Formation energy and mean nearest-neighbour distance of crystals that contain niobium, calculated values

Below are 20 crystals that contain niobium with their formation energy and mean nearest-neighbour distance. The values were calculated with r2SCAN, using VASP. The mean atomic mass is not an output of the calculations but is fixed by the formula.

```
crystal        structure  mean atomic mass (u)  formation energy (eV/atom)  mean nearest-neighbour distance (Å)
YScTaNbO8             P2                    45                     -3.4891                                 1.96
KScNb2O6           I-42m                    37                     -2.8133                                 2.11
NbWO5               I4mm                    51                     -2.3929                                 1.87
Zr5NbN6            P-3m1                    53                     -1.8520                                 2.27
Ta3NbV2N3             P1                    87                     -1.0205                                 2.07
Hf4Nb3C7            C2/m                    77                     -0.9971                                 2.27
Ta5NbC3               Cm                   115                     -0.7064                                 2.19
NbMoCN                Pm                    54                     -0.5981                                 2.18
TaNbP2              R-3m                    84                     -0.5882                                 2.52
Nb3Te4            P6_3/m                   113                     -0.5609                                 2.80
NbCr2MoN2           P4mm                    53                     -0.5426                                 2.06
Ti3NbSi2Ge2         Pmmm                    55                     -0.4443                                 2.60
NbRh6Mo            P-6m2                   101                     -0.4221                                 2.70
TaNb2Al7Cu2           Cm                    57                     -0.2635                                 2.65
Nb3Al2Mo3           Pmm2                    78                     -0.2530                                 2.59
Nb4W3Mo               Pm                   127                     -0.0587                                 2.76
NbCd2SbAs4          Pmm2                    92                     -0.0535                                 2.57
Nb15Al             Pm-3m                    89                     -0.0464                                 2.84
HfNb2        cubic Laves                   121                      0.0507                                 2.91
NbCo6Mo           P4/mmm                    68                      0.0809                                 2.51
```

The mean nearest-neighbour distance ranges from 1.87 Å for NbWO5 to 2.91 Å for HfNb2. There is a tendency for the mean nearest-neighbour distance to be larger in crystals whose formation energy is higher. Compare NbCo6Mo with Nb3Te4: formation energy 0.0809 eV/atom against -0.5609 eV/atom, mean nearest-neighbour distance 2.51 Å against 2.80 Å. The formation energy of NbCo6Mo is higher, and still its mean nearest-neighbour distance is smaller. Likewise, the formation energy of NbCr2MoN2 is higher than that of Zr5NbN6 (-0.5426 eV/atom and -1.8520 eV/atom), yet its mean nearest-neighbour distance is smaller, with 2.06 Å for NbCr2MoN2 and 2.27 Å for Zr5NbN6. These results say nothing about whether every crystal here can be made, and some exist only on paper.